## Crystals that contain niobium compared by minimum direct gaps

We calculate the minimum direct gaps of 8 crystals that contain niobium. We use WC and run the calculations in GPAW 26.7.0. The table below shows the results. The geometries are those relaxed with PBE, not with the method used for the values. The column of mean atomic mass needs no calculation. The formula determines it. Keep in mind that calculations of this kind cannot tell us whether every crystal here can be made. Some are only known on paper.

| crystal | structure | minimum direct gap (eV) | mean atomic mass (u) |
|---|---|---|---|
| LiNbO3 | R3c | 3.518 | 30 |
| Li2NbSbO6 | R3 | 2.930 | 32 |
| Li2TaNbO6 | R-3 | 2.894 | 38 |
| Na3NbO8 | I-42m | 2.763 | 24 |
| NbAlO4 | P2_1/c | 2.128 | 31 |
| LaNbO4 | P-4m2 | 2.064 | 49 |
| NbTl3Se4 | I-43m | 2.064 | 128 |
| Li2TaNbSe6 | R3 | 0.434 | 76 |

The minimum direct gap ranges from 0.434 eV for Li2TaNbSe6 to 3.518 eV for LiNbO3. Crystals with a higher mean atomic mass mostly have a smaller minimum direct gap. An exception is Li2NbSbO6 against Na3NbO8. Its mean atomic mass is higher (32 u against 24 u), yet its minimum direct gap is larger (2.930 eV against 2.763 eV). Li2TaNbO6 and NbAlO4 give one more counterexample. Here Li2TaNbO6 has the higher mean atomic mass: 38 u versus 31 u. But the minimum direct gap of Li2TaNbO6 is 2.894 eV, and that value is larger than the 2.128 eV of NbAlO4.